Below are 7 sheets that contain tellurium with their maximum atomic spin moment and work function. All values were calculated with LDA in GPAW. These calculations start from structures relaxed earlier with rev-vdW-DF2.

| crystal | form | max. spin moment of an atom (μB) | work function (eV) |
|---|---|---|---|
| VTe2 | parallel, Te over a hollow | 0.7 | 5.3 |
| VTeSe | 2 layers | 0.7 | 5.1 |
| HfVTe2S2 | 2 layers | 1.1 | 5.3 |
| HfVTe4 | single layer | 1.3 | 5.0 |
| FeTe | 2 layers | 1.9 | 4.4 |
| HfCrTe2S2 | 2 layers | 2.4 | 5.5 |
| CrTe2 | 2 layers | 2.5 | 5.2 |

Split the table into the 4 crystals that contain vanadium and the rest, and the mean maximum atomic spin moment is 0.9 μB in the first group and 2.3 μB in the second. The work function and the maximum atomic spin moment seem to vary quite independently of each other in these crystals.